The maximum atomic spin moment and maximum gap near the Fermi level given here for 10 point defects in crystals that contain nitrogen are results of PBE calculations carried out with GPAW. Relaxation of the crystal structures had been carried out with PBEsol in advance.

| crystal | crystal structure | defect | max. spin moment of an atom (μB) | max. gap near the Fermi level (eV) |
|---|---|---|---|---|
| AlGa2N3 | I-4m2 | Ga vacancy, cell of 29 atoms | 0.233 | 1.95 |
| Si3N4 | P6_3/m | 6.25% C | 0.229 | 2.61 |
| ZrHfN2Cl2 | – | In-doped, sheet, cell of 24 atoms | 0.224 | 1.62 |
| Si3Ge3N8 | R-3m | Ge vacancy (6-fold site), cell of 27 atoms | 0.211 | 1.68 |
| Zr3Ge3N8 | R3 | Ge vacancy, cell of 27 atoms | 0.179 | 1.64 |
| Si2GeN4 | Cc | Sb-doped, cell of 28 atoms | 0.164 | 1.48 |
| GaAlN2 | P3m1 | Al interstitial, cell of 37 atoms | 0.158 | 1.38 |
| Si2CN4 | Aea2 | N-on-C antisite, cell of 28 atoms | 0.155 | 1.21 |
| AlN | wurtzite | Sn-doped, cell of 36 atoms | 0.139 | 2.95 |
| BN | – | Se-doped, sheet, cell of 32 atoms | 0.050 | 2.76 |

No systematic connection between the maximum atomic spin moment and the maximum gap near the Fermi level can be made out from the values listed. The Ga vacancy in AlGa2N3 has the largest maximum atomic spin moment of the table, 0.233 μB, and Se-doped BN the smallest, 0.050 μB.